## A look at volume per atom and density in crystals that contain beryllium

None of the numbers below were measured. The volume per atom and density of these 16 crystals that contain beryllium were calculated with PBE in the unnamed plane-wave code. One property here is not a result of the calculations at all: the mean atomic mass follows from the formula alone.

```
crystal	structure	mean atomic mass (u)	volume per atom (Å³)	density (g/cm³)
Be5Ir	P-62m	40	9.03	7.27
LuBe3	Fm-3m	51	12.68	6.61
Be3S5	P4mm	23	22.40	1.74
Be3TeSe2	Imm2	52	19.06	4.54
Be2H	CdI2 type	6	6.66	1.58
ZnBe3Se4	P-43m	51	18.82	4.50
MgBe3	R3m	13	15.48	1.38
BeSe2	F-43m	56	21.11	4.38
BeS	P4_2/mbc	21	26.24	1.30
BeTe	wurtzite	68	22.71	5.00
Li4BeP2	P6/mmm	14	13.93	1.68
NaBe	P4/mmm	16	17.67	1.50
Zn2BeSe3	Imm2	63	21.31	4.89
ZnBe2Se3	P4/mmm	53	26.57	3.34
BeTe2	CdI2 type	88	22.99	6.36
BeB	Cmcm	10	7.36	2.24
```

Crystals with a higher mean atomic mass tend to have a larger volume per atom as well, though not in every case. The trend does not hold for Be3TeSe2 and BeS. With 52 u against 21 u, Be3TeSe2 is the one whose mean atomic mass is higher, but its volume per atom is smaller (19.06 Å³ against 26.24 Å³). The comparison of Be5Ir with MgBe3 also goes against the trend. The mean atomic mass of Be5Ir is higher (40 u versus 13 u), while its volume per atom (9.03 Å³) is smaller than that of MgBe3 (15.48 Å³). ZnBe2Se3 has the largest volume per atom in the table, at 26.57 Å³, and Be2H the smallest, at 6.66 Å³.